This exercise uses calculated data for 11 crystals of two elements. The table gives maximum atomic spin moments, obtained with PBEsol in SIESTA. All crystal structures had been optimized with r2SCAN before the calculations. The calculations do not produce the mean atomic mass. That value is fixed by the composition of each crystal.

| crystal | max. spin moment of an atom (μB) | mean atomic mass (u) |
|---|---|---|
| CoS2 (Pa-3) | 0.841 | 41 |
| VO2 (Pbcn) | 1.065 | 28 |
| MnS2 (Pa-3) | 1.161 | 40 |
| VCo (CsCl type) | 1.221 | 55 |
| Co7Pt (Fm-3m) | 1.753 | 76 |
| CoPt (P4/mmm) | 1.871 | 127 |
| FeSn (P6/mmm) | 2.127 | 87 |
| Mn3Ge (Cu3Au type) | 2.460 | 59 |
| Tl3Fe (P4_2/mnm) | 2.561 | 167 |
| Fe3Pt (Cu3Au type) | 2.756 | 91 |
| FeNi3 (Cu3Au type) | 2.824 | 58 |

There is a general trend between the mean atomic mass and the maximum atomic spin moment. It is not strict, but a higher mean atomic mass mostly means a larger maximum atomic spin moment. An exception to the trend: CoPt has a higher mean atomic mass than FeNi3 (127 u against 58 u), but a smaller maximum atomic spin moment (1.871 μB against 2.824 μB). Some crystals here contain iron, namely 4 of them. Their maximum atomic spin moment averages 2.567 μB. The rest average 1.482 μB. The largest maximum atomic spin moment in the table belongs to FeNi3, at 2.824 μB. The smallest belongs to CoS2, at 0.841 μB.